Formation energy, mean nearest-neighbour distance, lattice parameter b and density of crystals of space group C222 that contain ruthenium

Using PBEsol in VASP 6.6.1, we obtained the formation energy, mean nearest-neighbour distance, lattice parameter b and density of 9 crystals of space group C222 that contain ruthenium. The table shows them.

```
crystal      formation energy (eV/atom)  mean nearest-neighbour distance (Å)    b (Å)  density (g/cm³)
NiCu2Ir2Ru3                      0.1668                                2.597   7.5613             14.2
Hf2CoRu3Si4                     -0.7607                                2.424   9.3554              9.4
Al8Cu2PtRu                      -0.3837                                2.537   8.4969              5.9
TiV2RuO8                        -2.1937                                1.906   9.1513              4.8
ZrHfRu2O8                       -2.1553                                1.999  10.1716              6.4
NiCu2Ru3Mo2                      0.1429                                2.583   7.7186             10.9
Hf2TiRuO8                       -2.7666                                1.982   9.9205              6.9
Co2NiCu2Ru3                      0.2222                                2.521   7.2825             10.7
Al8Cu3Ru                        -0.2377                                2.517   8.4557              4.8
```

For mean nearest-neighbour distance, NiCu2Ir2Ru3 stands at the top with 2.597 Å. TiV2RuO8 stands at the bottom with 1.906 Å. In most cases, a higher formation energy goes with a larger mean nearest-neighbour distance. Compare Co2NiCu2Ru3 with NiCu2Ru3Mo2. The formation energy of Co2NiCu2Ru3 is higher, at 0.2222 eV/atom against 0.1429 eV/atom. But its mean nearest-neighbour distance is smaller, at 2.521 Å against 2.583 Å.